# Gap between filled and empty levels and defect formation energy for a set of niobium interstitials in crystals that contain oxygen

The values in the table come from r2SCAN calculations in VASP and give the gap between filled and empty levels and defect formation energy of 6 niobium interstitials in crystals that contain oxygen.

```
crystal      crystal structure                             defect  gap between filled and empty levels (eV)  defect formation energy (eV)
Sc2TaNbO8                   P2  Nb interstitial, cell of 25 atoms                                       0.1                          3.81
Li7NbO6                     R3  Nb interstitial, cell of 29 atoms                                       0.4                          3.22
NbSbO4                  Pna2_1  Nb interstitial, cell of 49 atoms                                       0.6                          1.30
Ba3MgTaNbO9               P3m1  Nb interstitial, cell of 31 atoms                                       0.4                          6.89
LaNbO4                  I4_1/a  Nb interstitial, cell of 25 atoms                                       0.6                          3.02
Na2TaNbO6                   C2  Nb interstitial, cell of 31 atoms                                       0.9                          3.06
```

The defect formation energy ranges from 1.30 eV for the Nb interstitial in NbSbO4 to 6.89 eV for the Nb interstitial in Ba3MgTaNbO9. On the whole, the defect formation energy falls as the gap between filled and empty levels rises, with some exceptions. The Nb interstitial in Na2TaNbO6 and the Nb interstitial in NbSbO4 go against this tendency: the Nb interstitial in Na2TaNbO6 has the larger gap between filled and empty levels (0.9 eV against 0.6 eV), yet its defect formation energy is higher (3.06 eV against 1.30 eV).